### Point defects in crystals that contain aluminium compared by maximum gap near the Fermi level, change in volume per atom and distance to the site's neighbours

Below are r2SCAN values of maximum gap near the Fermi level, change in volume per atom and distance to the site's neighbours for 10 point defects in crystals that contain aluminium, obtained with the unnamed code.

```
crystal    crystal structure                                                               defect  max. gap near the Fermi level (eV)  change in volume (%)  mean distance to neighbours (Å)
NbAlO4                  C2/m                                           Se-doped, cell of 48 atoms                                 2.8                  3.07                            2.283
Al4GaP5                 Imm2                                           Si-doped, cell of 30 atoms                                 1.8                 -1.19                            2.283
Al3As2P                 P3m1                                            S-doped, cell of 24 atoms                                 1.4                 -0.46                            2.470
AlGaIn2P4                 Cm    Ge-doped, −2% biaxial strain in the (001) plane, cell of 32 atoms                                 1.2                  0.63                            2.376
AlGa2Sb3              C222_1                                                               25% Mg                                 0.7                  2.49                            2.773
Li2AlGaO4             C222_1                                           Zn-doped, cell of 32 atoms                                 4.1                  2.64                            2.032
ScAl2GaN4                 Pm                                           Zn-doped, cell of 32 atoms                                 3.3                  0.26                            1.996
Al2GaAsP2              I-4m2                                                             5.56% Pb                                 1.1                  1.56                            2.676
Al4SnO8                 C2/m                                                             12.5% Pb                                 1.9                  7.86                            2.275
Al2Os                 I4/mmm  Zn-doped, −1.6% biaxial strain in the (001) plane, cell of 48 atoms                                 0.5                 -0.03                            2.790
```

Where the distance to the site's neighbours is larger, the maximum gap near the Fermi level is usually smaller. An exception is Se-doped NbAlO4: its distance to the site's neighbours is larger than that of Al4SnO8 with 12.5% Pb (2.283 Å against 2.275 Å), yet its maximum gap near the Fermi level is larger (2.8 eV against 1.9 eV). Among these crystals, Zn-doped Al2Os shows the largest distance to the site's neighbours and Zn-doped ScAl2GaN4 the smallest, with 2.790 Å and 1.996 Å.